**The elastic constant C33, density of states near the Fermi level, longitudinal speed of sound and elastic constant C44 of crystals of space group P-3m1**

For 14 crystals of space group P-3m1 we compute the elastic constant C33, density of states near the Fermi level, longitudinal speed of sound and elastic constant C44 with PBEsol, using VASP 6.6.1, and collect the results in the table below.

| crystal | C33 (GPa) | DOS within 0.2 eV of the Fermi level (states/eV per atom) | longitudinal speed of sound (km/s) | C44 (GPa) |
|---|---|---|---|---|
| NiRu2 | 552.14 | 1.400 | 6.5 | 121.02 |
| Y3Mg2In | 120.27 | 0.958 | 4.5 | 25.67 |
| Ta2Mo | 285.12 | 0.910 | 4.6 | 83.63 |
| TiAl2Ru3 | 390.79 | 0.599 | 6.7 | 105.91 |
| TaVC2 | 651.20 | 0.564 | 7.3 | 171.37 |
| PdPtTe2 | 183.59 | 0.514 | 3.8 | 18.81 |
| ZnNiSn2 | 161.50 | 0.384 | 4.2 | 47.00 |
| CuAgSn2 | 135.25 | 0.337 | 3.8 | 40.86 |
| BaAl2C2 | 259.61 | 0.289 | 6.8 | 77.08 |
| TiMoN2 | 799.47 | 0.270 | 9.3 | 271.54 |
| HfMoN2 | 739.91 | 0.268 | 7.1 | 247.36 |
| Al3Ni2 | 298.80 | 0.263 | 7.4 | 95.21 |
| Al3NiCu | 294.09 | 0.187 | 7.1 | 86.93 |
| SrAl2H2 | 46.29 | 0.057 | 5.7 | 44.78 |

As a rule, though not without exception, the crystals with the higher longitudinal speed of sound also show the higher elastic constant C44. Al3NiCu and NiRu2 depart from the trend. With a longitudinal speed of sound of 7.1 km/s, Al3NiCu exceeds NiRu2 (6.5 km/s), yet the elastic constant C44 of Al3NiCu, 86.93 GPa, is lower than that of NiRu2, 121.02 GPa.